The table gives effective hole mass and band gap for 9 crystals that contain germanium, calculated with LDA in CP2K 2026.2. Relaxation of the structures was done earlier, with rVV10. The mean atomic mass is not a calculated result but follows from the formula.

| crystal | structure | hole mass (mₑ) | band gap (eV) | mean atomic mass (u) |
|---|---|---|---|---|
| Ga2Ge2O5 | P-3m1 | 0.975 | 0.619 | 40.5 |
| Ge3Sn2Pb3Te2Se6 | Cm | 0.428 | 0.660 | 112.9 |
| GeSnBi4Te8 | P-1 | 0.090 | 0.391 | 146.3 |
| Ge4Sn4TeSe7 | Pm | 0.454 | 0.620 | 90.4 |
| Ge6Sn2Te3Se5 | Pm | 0.311 | 0.513 | 90.7 |
| GeSn2Pb5Te2Se6 | Cm | 0.338 | 0.623 | 129.7 |
| GeBi3SbTe7 | P3m1 | 0.073 | 0.305 | 142.9 |
| GePbO2 | P4/nmm | 1.783 | 1.117 | 78.0 |
| GeSe | Pnma | 0.397 | 0.770 | 75.8 |

The largest band gap is that of GePbO2, at 1.117 eV, and the smallest is that of GeBi3SbTe7, at 0.305 eV. Crystals with a larger effective hole mass mostly have a larger band gap as well. Ga2Ge2O5 and GeSe go against this tendency. The effective hole mass of Ga2Ge2O5 is 0.975 mₑ and that of GeSe is 0.397 mₑ, but the band gap of Ga2Ge2O5, 0.619 eV, is smaller than that of GeSe, 0.770 eV. The 6 crystals that contain tellurium have a mean band gap of 0.519 eV, the others one of 0.835 eV.

Calculated band gaps at the LDA level are usually smaller than measurements.